The table below lists the maximum shift of a host atom, outward shift of the neighbours and density of states near the Fermi level of 7 point defects in crystals that contain palladium, which we calculate with LDA in the unnamed code.

```json
[
  {"crystal": "Cu3Au4PdSn4", "crystal structure": "C2/m", "defect": "Sn-on-Cu antisite (site 1 of 3), cell of 36 atoms", "max. shift of a host atom (Å)": 0.2, "mean outward shift of neighbours (Å)": 0.116, "DOS within 0.4 eV of the Fermi level (states/eV per atom)": 0.3},
  {"crystal": "Pd2Si", "crystal structure": "P-62m", "defect": "Pd-on-Si antisite (site 2 of 2), cell of 27 atoms", "max. shift of a host atom (Å)": 0.3, "mean outward shift of neighbours (Å)": 0.116, "DOS within 0.4 eV of the Fermi level (states/eV per atom)": 0.4},
  {"crystal": "PdPtSiGe", "crystal structure": "Pm", "defect": "Si vacancy (next to 2 Pd and 4 Pt), cell of 31 atoms", "max. shift of a host atom (Å)": 0.2, "mean outward shift of neighbours (Å)": 0.048, "DOS within 0.4 eV of the Fermi level (states/eV per atom)": 0.3},
  {"crystal": "CoPd2RuSi8", "crystal structure": "P2/m", "defect": "Si-on-Pd antisite (site 1 of 2), cell of 24 atoms", "max. shift of a host atom (Å)": 0.1, "mean outward shift of neighbours (Å)": 0.035, "DOS within 0.4 eV of the Fermi level (states/eV per atom)": 0.3},
  {"crystal": "Co3PdSi8", "crystal structure": "Cmmm", "defect": "Si vacancy (next to 4 Co and 6 Si), cell of 23 atoms", "max. shift of a host atom (Å)": 0.1, "mean outward shift of neighbours (Å)": -0.008, "DOS within 0.4 eV of the Fermi level (states/eV per atom)": 0.4},
  {"crystal": "CoPdTe4", "crystal structure": "P2/m", "defect": "Pd vacancy, cell of 23 atoms", "max. shift of a host atom (Å)": 0.2, "mean outward shift of neighbours (Å)": -0.022, "DOS within 0.4 eV of the Fermi level (states/eV per atom)": 0.5},
  {"crystal": "NiPdSi", "crystal structure": "P-62m", "defect": "Ni-on-Pd antisite, cell of 27 atoms", "max. shift of a host atom (Å)": 0.1, "mean outward shift of neighbours (Å)": -0.052, "DOS within 0.4 eV of the Fermi level (states/eV per atom)": 0.2}
]
```

For the 3 crystals that contain cobalt, the mean outward shift of the neighbours is 0.002 Å. For all others it is 0.057 Å. Crystals with a larger outward shift of the neighbours mostly have a larger maximum shift of a host atom as well. One departure is seen for the Si-on-Pd antisite in CoPd2RuSi8, whose outward shift of the neighbours of 0.035 Å is larger than the -0.022 Å of the Pd vacancy in CoPdTe4, while its maximum shift of a host atom of 0.1 Å is smaller than the 0.2 Å of the Pd vacancy in CoPdTe4.